Distance to the site's neighbours and change in volume per atom of point defects in crystals that contain gallium

We ran MACE-MPA-0+D3(BJ) calculations in MACE 0.3.16 for 10 point defects in crystals that contain gallium, and the table gives their distance to the site's neighbours and change in volume per atom.

```
crystal	crystal structure	defect	mean distance to neighbours (Å)	change in volume (%)
GaInSbAs	Pm	12.5% S	2.536	-1.68
GaInO3	P6_3/mmc	25% Al	1.900	-1.59
GaAlSb2	R3m	Se-doped, cell of 28 atoms	2.592	-1.44
YAlGaN3	Cm	25% Zr	2.139	-1.41
GaIn3Se4	P3m1	P-doped, cell of 32 atoms	2.497	-0.34
AlGaInN3	P3m1	8.33% C	2.191	0.79
Ga2InN3	I-4m2	16.7% C, +2% biaxial strain in the (001) plane	1.974	0.83
Zn2GaCuS4	I-42m	6.25% Br	2.645	1.48
AlGa3As2P2	Cm	Cd-doped, cell of 32 atoms	2.549	1.52
GaS	P6_3/mmc	25% Cd	2.493	3.25
```

GaS with 25% Cd tops the table in change in volume per atom with 3.25 %, while GaInSbAs with 12.5% S comes last with -1.68 %. In this table, the distance to the site's neighbours and the change in volume per atom are not related in any clear way.